## Computed net spin moment per atom and degree of spin polarisation near the Fermi level of crystals of space group P-6m2

I calculated the net spin moment per atom and degree of spin polarisation near the Fermi level of 6 crystals of space group P-6m2 with WC in GPAW 26.7.0. The results are in the table. The geometries come from a prior relaxation with PBEsol. The mean atomic mass is not an output of the calculations but is fixed by the formula.

```
crystal   net moment per atom (μB)  mean atomic mass (u)  degree of spin polarisation (%)
Co3Ni                          1.4                 58.87                               67
FeCo2                          1.3                 57.90                               20
Co3Ir                          1.2                 92.25                                1
V3Te2Se                        0.9                 81.17                               51
V3Mn3Sn2                       0.4                 69.38                               15
HgOs4Pb                        0.0                194.78                                2
```

As a tendency, a higher mean atomic mass goes with a smaller net spin moment per atom. An exception is Co3Ir: its mean atomic mass is higher than that of V3Mn3Sn2 (92.25 u against 69.38 u), yet its net spin moment per atom is larger (1.2 μB against 0.4 μB). The 3 crystals that contain cobalt have a mean net spin moment per atom of 1.3 μB. For the others the mean is 0.4 μB.